**Density of states near the Fermi level and distance to the site's neighbours of point defects in crystals that contain niobium**

The density of states near the Fermi level and distance to the site's neighbours given here for 11 point defects in crystals that contain niobium were obtained by calculation, with r2SCAN as the method and VASP as the code.

```json
[
  {"crystal": "Ta3NbN4", "crystal structure": "Pm", "defect": "16.7% Zr", "DOS within 0.4 eV of the Fermi level (states/eV per atom)": 0.257, "mean distance to neighbours (Å)": 2.1823},
  {"crystal": "TiNbAl2Ru4", "crystal structure": "P4/mmm", "defect": "Ga-doped, cell of 32 atoms", "DOS within 0.4 eV of the Fermi level (states/eV per atom)": 0.605, "mean distance to neighbours (Å)": 2.6457},
  {"crystal": "Nb4Al3", "crystal structure": "P6/mmm", "defect": "Hf-doped, cell of 28 atoms", "DOS within 0.4 eV of the Fermi level (states/eV per atom)": 0.732, "mean distance to neighbours (Å)": 3.0792},
  {"crystal": "TiNbAlC", "crystal structure": "P-3m1", "defect": "Hf-doped, cell of 32 atoms", "DOS within 0.4 eV of the Fermi level (states/eV per atom)": 0.326, "mean distance to neighbours (Å)": 2.2233},
  {"crystal": "NbSi2", "crystal structure": "P6_422", "defect": "Mo-doped, cell of 27 atoms", "DOS within 0.4 eV of the Fermi level (states/eV per atom)": 0.298, "mean distance to neighbours (Å)": 2.6762},
  {"crystal": "TiTa2Nb3C6", "crystal structure": "Pm", "defect": "16.7% Cl", "DOS within 0.4 eV of the Fermi level (states/eV per atom)": 0.409, "mean distance to neighbours (Å)": 2.5818},
  {"crystal": "Nb3Ga", "crystal structure": "Pm-3n", "defect": "25% Al", "DOS within 0.4 eV of the Fermi level (states/eV per atom)": 1.193, "mean distance to neighbours (Å)": 2.8862},
  {"crystal": "Ta3NbC2", "crystal structure": "P2/m", "defect": "25% B", "DOS within 0.4 eV of the Fermi level (states/eV per atom)": 0.406, "mean distance to neighbours (Å)": 2.2274},
  {"crystal": "Ti3Nb3Al2C4", "crystal structure": "P3m1", "defect": "16.7% Sc", "DOS within 0.4 eV of the Fermi level (states/eV per atom)": 0.302, "mean distance to neighbours (Å)": 2.2046},
  {"crystal": "TaNbC2", "crystal structure": "P4/mmm", "defect": "12.5% Ti", "DOS within 0.4 eV of the Fermi level (states/eV per atom)": 0.322, "mean distance to neighbours (Å)": 2.2213},
  {"crystal": "NbAl10W", "crystal structure": "P312", "defect": "10% Cd", "DOS within 0.4 eV of the Fermi level (states/eV per atom)": 0.434, "mean distance to neighbours (Å)": 2.8757}
]
```

For most pairs of crystals in the table, the one whose density of states near the Fermi level is higher also has the larger distance to the site's neighbours. One exception is Hf-doped TiNbAlC compared with Mo-doped NbSi2. Although the density of states near the Fermi level of Hf-doped TiNbAlC is higher, at 0.326 states/eV per atom against 0.298 states/eV per atom, its distance to the site's neighbours of 2.2233 Å is smaller than the 2.6762 Å of Mo-doped NbSi2. Looking at the density of states near the Fermi level column, Nb3Ga with 25% Al stands at the top with 1.193 states/eV per atom, whereas Ta3NbN4 with 16.7% Zr, at 0.257 states/eV per atom, has the lowest density of states near the Fermi level of the table.